This page collects the band gap and electron affinity of 6 films with (111) faces, as calculated with PBE in GPAW with local orbitals.

```
crystal       crystal structure                     film  band gap (eV)  electron affinity (eV)
CaF2(111)                     –   13 Å, F at the surface          6.626                   1.417
Ca2ClF3(111)                  –  13 Å, Cl at the surface          5.452                   3.244
Ca2HF3(111)                   –   13 Å, H at the surface          4.659                   1.327
Ca2BrF3(111)                  –  13 Å, Br at the surface          4.263                   3.336
CdF2(111)              fluorite                   15.8 Å          2.979                   5.161
Si(111)                 diamond          9.5 Å, H-capped          1.226                   3.511
```

The band gap ranges from 1.226 eV for Si(111) up to 6.626 eV for CaF2(111). There is a general tendency here: where the band gap is larger, the electron affinity is usually smaller. One exception is CaF2(111) against Ca2HF3(111): CaF2(111) has the larger band gap (6.626 eV against 4.659 eV), yet its electron affinity is larger, at 1.417 eV compared with 1.327 eV.